**Table of calculated volume per atom, transverse speed of sound and elastic constant C13: crystals of space group P3m1**

Using SevenNet 0.13.0 with SevenNet-l3i5, we calculated the volume per atom, transverse speed of sound and elastic constant C13 of 9 crystals of space group P3m1. The table summarizes the values.

| crystal | volume per atom (Å³) | transverse speed of sound (km/s) | C13 (GPa) |
|---|---|---|---|
| Si3Pb4C | 28.67 | 1.330 | 34.0 |
| TiNbC | 13.81 | 3.366 | 77.6 |
| Al5Ni2Cu2Pt | 14.42 | 2.363 | 100.9 |
| Zn4TeSeS2 | 23.44 | 1.973 | 37.1 |
| Cd4Te2SeS | 32.14 | 1.528 | 26.2 |
| Zn2CdHg3Te6 | 34.39 | 1.400 | 23.1 |
| Zn2CdHg3S6 | 24.59 | 1.666 | 39.0 |
| MgZn2CuO4 | 12.20 | 2.393 | 92.2 |
| Zn2CdHg3Se6 | 28.29 | 1.486 | 32.4 |

Of the crystals in the table, TiNbC has the highest transverse speed of sound, at 3.366 km/s, and Si3Pb4C has the lowest, at 1.330 km/s. The volume per atom and the transverse speed of sound mostly move in opposite directions. A crystal with a larger volume per atom usually has a lower transverse speed of sound. Compare TiNbC and MgZn2CuO4: the volume per atom is larger for TiNbC (13.81 Å³ as opposed to 12.20 Å³), yet the transverse speed of sound of TiNbC is higher, at 3.366 km/s against 2.393 km/s. The series Zn2CdHg3S6 1.666 km/s, Zn2CdHg3Se6 1.486 km/s, Zn2CdHg3Te6 1.400 km/s replaces one element by the next one down its group. The transverse speed of sound decreases at every step. The 4 crystals that contain cadmium have a mean transverse speed of sound of 1.520 km/s. For the others, the mean is 2.285 km/s.